**Values of elastic constant C11, density and shear modulus in crystals of four elements**

Below you will find 18 crystals of four elements, each with its elastic constant C11, density and shear modulus as calculated in UPET with PET-OMat-S.

| crystal | structure | C11 (GPa) | density (g/cm³) | shear modulus (GPa) |
|---|---|---|---|---|
| TaV5Si2C4 | P-3m1 | 373.46 | 6.8 | 132.9 |
| TiNb3Al4Ru8 | R-3m | 358.26 | 8.8 | 105.5 |
| Mn2Fe2Ni5Pt | P4mm | 261.69 | 9.8 | 67.2 |
| AlGaIn4N6 | P3m1 | 222.94 | 6.1 | 66.1 |
| ZnFeCo4S8 | F-43m | 145.45 | 4.7 | 47.8 |
| LiTiFePt | F-43m | 136.35 | 9.5 | 40.7 |
| Al2InAs2N | I-4m2 | 139.65 | 4.7 | 35.8 |
| AlGa6Sb3As4 | R3m | 99.04 | 5.0 | 32.2 |
| Ti4AlCuSe8 | F-43m | 106.07 | 5.0 | 30.8 |
| Zn5TeSe2S2 | I-4m2 | 102.37 | 4.8 | 27.7 |
| Al6CuRuMo | I4mm | 119.80 | 4.5 | 27.0 |
| In4As2PN | R3m | 92.32 | 5.4 | 26.1 |
| Mn2NiAuAs2 | R3m | 122.83 | 8.2 | 20.5 |
| Zn2AlAgTe4 | I-42m | 58.16 | 5.3 | 18.4 |
| Mg3Cd2TeS4 | R3m | 70.87 | 3.5 | 17.3 |
| Mg3Hg3Te5Se | P3m1 | 54.51 | 5.6 | 13.0 |
| Rb2InAuI6 | P4/mmm | 36.92 | 4.9 | 7.5 |
| Pb4TeSeS2 | P3m1 | 44.30 | 6.1 | 6.7 |

TaV5Si2C4 has the highest shear modulus in the table, at 132.9 GPa. The lowest shear modulus belongs to Pb4TeSeS2, at 6.7 GPa. As a rough guide, the crystals whose shear modulus is higher are mostly also the ones whose elastic constant C11 is higher.

Compare AlGa6Sb3As4 with Mn2NiAuAs2: the shear modulus is 32.2 GPa for AlGa6Sb3As4 and 20.5 GPa for Mn2NiAuAs2, so AlGa6Sb3As4 has the higher shear modulus. Even so, its elastic constant C11 of 99.04 GPa is lower than the 122.83 GPa of Mn2NiAuAs2. The 5 crystals that contain tellurium have a mean shear modulus of 16.6 GPa, the others one of 49.2 GPa.